Each row gives one of 10 crystals of space group P3m1 that contain tin, with the mean nearest-neighbour distance and elastic constant C44 calculated with PET-MAD-S 1.6 in UPET.

| crystal | mean nearest-neighbour distance (Å) | C44 (GPa) |
|---|---|---|
| Si7SnC8 | 1.897 | 130.3 |
| Si4GeSnC2 | 2.059 | 49.7 |
| Ta2GeSnC2 | 2.182 | 45.4 |
| Si3Ge2Sn | 2.430 | 35.2 |
| Si5Sn3 | 2.453 | 28.8 |
| Ge11Sn | 2.481 | 28.7 |
| SiGeSn2 | 2.583 | 23.7 |
| ZnSnAs2 | 2.518 | 22.9 |
| GeSnPb4 | 2.843 | 12.6 |
| GeSnPb2C2 | 2.337 | 3.7 |

At 2.843 Å, the mean nearest-neighbour distance of GeSnPb4 is the largest in the table. That of Si7SnC8, at 1.897 Å, is the smallest. The elastic constant C44 mostly falls as the mean nearest-neighbour distance rises across the table. Ge11Sn has a larger mean nearest-neighbour distance than GeSnPb2C2 (2.481 Å against 2.337 Å). Its elastic constant C44, at 28.7 GPa, is nevertheless higher than the 3.7 GPa of GeSnPb2C2.